For 8 point defects in crystals that contain arsenic, the outward shift of the neighbours, maximum shift of a host atom and defect formation energy were calculated with PET-MAD-S 1.6 in UPET and are given in the table.

```
crystal      crystal structure                                             defect  mean outward shift of neighbours (Å)  max. shift of a host atom (Å)  defect formation energy (eV)
Al2Ga2AsN3                P3m1         Ga vacancy (next to 4 N), cell of 31 atoms                                 0.011                           0.76                         2.530
BAs                zinc blende                 B-on-As antisite, cell of 54 atoms                                -0.227                           0.23                         2.146
BaPd2As2                P4/mmm                       Ba vacancy, cell of 29 atoms                                 0.003                           0.12                         4.173
BaRh2As2                I4/mmm                       Ba vacancy, cell of 24 atoms                                -0.023                           0.16                         2.651
AlGaInAs3                 Pmm2  Ga-on-In antisite (site 2 of 2), cell of 24 atoms                                -0.136                           0.14                        -0.058
AlGa2In2As5                R3m  In-on-Ga antisite (site 2 of 2), cell of 30 atoms                                 0.132                           0.13                         0.073
Al3InSb2AsP               Pmm2                 In-on-P antisite, cell of 32 atoms                                 0.177                           0.34                         2.607
ScPd7As2                I4/mmm                       As vacancy, cell of 29 atoms                                -0.077                           0.12                         1.914
```

In this table, maximum shift of a host atom and outward shift of the neighbours show no clear relation. Averaged over the 4 crystals that contain aluminium, the maximum shift of a host atom is 0.34 Å. For the remaining crystals it is 0.16 Å. Convention: defects are neutral, and the reference for added or removed atoms is the pure elements.